Crystals of space group P31m: elastic constant C12, lattice parameter a and elastic constant C44

The 8 crystals of space group P31m in the table below were treated with MACE-MPA-0 in MACE, and their calculated elastic constant C12, lattice parameter a and elastic constant C44 are listed.

```
crystal        C12 (GPa)  a (Å)  C44 (GPa)
TaNbN                207   5.35       96.5
ScGa3In2N6            70   5.83       42.5
Al2Ga3InAs3N3         57   6.17       35.5
V5Mn5Si6             125   6.96       89.5
Na2SO                 27   7.11       12.3
Zn6Te5O               40   7.21       17.4
Na2SeO                 8   7.49        2.7
Na2TeO                15   7.87        4.2
```

Without exception, the crystals occupy the same positions whether they are ranked by elastic constant C44 or by elastic constant C12. The mean elastic constant C44 is 9.2 GPa for the 4 crystals that contain oxygen and 66.0 GPa for those that do not.